## Crystals that contain potassium: calculated formation energy and volume per atom

We calculated the formation energy and volume per atom of 10 crystals that contain potassium with PBE+U, using VASP 6.6.1, and the results are collected in the following table. The mean atomic mass was obtained from the formula and not from the calculations.

| crystal | mean atomic mass (u) | formation energy (eV/atom) | volume per atom (Å³) |
|---|---|---|---|
| K2LiV3F12 (R-3m) | 26 | -3.211 | 16.0 |
| KNa3Ni4F12 (Pm) | 29 | -2.624 | 12.3 |
| RbK2Cr8O17 (Cm) | 30 | -2.033 | 12.8 |
| K14Ni2O9 (P1) | 32 | -1.236 | 20.9 |
| K8Co2Cu3O10 (Cm) | 34 | -1.403 | 17.6 |
| RbK2Ni3F9 (P6_3/mmc) | 34 | -2.655 | 14.2 |
| K2MnAgF6 (Fm-3m) | 35 | -2.618 | 16.2 |
| Rb2K2Ni3O6 (C2/m) | 40 | -1.263 | 17.7 |
| KTmCoF6 (P321) | 42 | -3.466 | 16.6 |
| KCoPbO4 (Pnma) | 53 | -1.360 | 17.7 |

Among the crystals considered, K14Ni2O9 has the largest volume per atom (20.9 Å³) and KNa3Ni4F12 the smallest (12.3 Å³). In general, a larger volume per atom is accompanied by a higher formation energy.

Not all crystals follow this pattern. The volume per atom is larger for KTmCoF6 (16.6 Å³) than for RbK2Cr8O17 (12.8 Å³), whereas the formation energy of KTmCoF6 (-3.466 eV/atom) is lower than that of RbK2Cr8O17 (-2.033 eV/atom). A further exception is found for K2LiV3F12 and KNa3Ni4F12. Although K2LiV3F12 has the larger volume per atom (16.0 Å³ against 12.3 Å³), its formation energy is lower than that of KNa3Ni4F12 (-3.211 eV/atom against -2.624 eV/atom). The 5 crystals that contain oxygen have a mean volume per atom of 17.3 Å³, compared with 15.1 Å³ for the remainder.